**Table: formation energies of crystals of space group F-43m that contain ruthenium**

For 7 crystals of space group F-43m that contain ruthenium, the table lists formation energies. These are calculated values, obtained with PBEsol in SIESTA. Unlike the other values, the mean atomic mass does not depend on the calculations, only on the formula. The calculations don't establish that all of these crystals can be made. Some are purely hypothetical.

| crystal | formation energy (eV/atom) | mean atomic mass (u) |
|---|---|---|
| CuAgRhRu | 0.60 | 93.85 |
| AlAgRhRu | -0.03 | 84.71 |
| TiAgRhRu | -0.08 | 89.93 |
| Li2AlRu | -0.12 | 35.48 |
| AlCu2Ru | -0.14 | 63.79 |
| ZnCoRuGe | -0.15 | 74.50 |
| ZnCoRuSi | -0.38 | 63.37 |

The formation energy ranges from -0.38 eV/atom for ZnCoRuSi up to 0.60 eV/atom for CuAgRhRu. The table suggests that the mean atomic mass tends to be higher in crystals whose formation energy is higher, at least as a rule. Li2AlRu goes against this: its formation energy is higher than that of ZnCoRuGe (-0.12 eV/atom against -0.15 eV/atom), yet its mean atomic mass is lower (35.48 u against 74.50 u). The 3 crystals that contain rhodium have a mean formation energy of 0.16 eV/atom, compared with -0.20 eV/atom for the rest.